Computed density and band gap for crystals that contain selenium

Each row is one of 12 crystals that contain selenium, and the columns give its density and band gap as calculated with PBEsol using VASP.

```
crystal      structure  density (g/cm³)  band gap (eV)
SnPb3Se2S2        Pmm2            7.473          0.000
SiSe2           rutile            4.932          0.000
Hg8Te3SeS4        Cmm2            8.953          0.000
Ag2Se           I4/mmm            7.859          0.000
Ca4PdSe6          R-3c            4.701          0.163
Sr3MgSe4         Pm-3m            4.484          0.706
Cd3Se2S         Cmc2_1            5.395          0.708
Cd4Pb2SeS5        P3m1            5.425          0.922
Ba4TeSe3         Pm-3m            5.134          1.699
Mg2ZnCdSeS3         Cm            3.622          1.977
ZnBeSe2           P3m1            4.910          2.191
Na5H7Se4O18        P-1            2.980          3.314
```

In most cases a crystal with a larger band gap than another has a lower density. Not every pair follows this. For Cd4Pb2SeS5 and SiSe2 the band gap is 0.922 eV and 0.000 eV, and the density is 5.425 g/cm³ and 4.932 g/cm³, so Cd4Pb2SeS5 has the larger band gap but the higher density.

As a rule, PBEsol gives band gaps that are smaller than the measured ones. Keep in mind that such calculations cannot show whether every one of these crystals can be made, and some are known only on paper.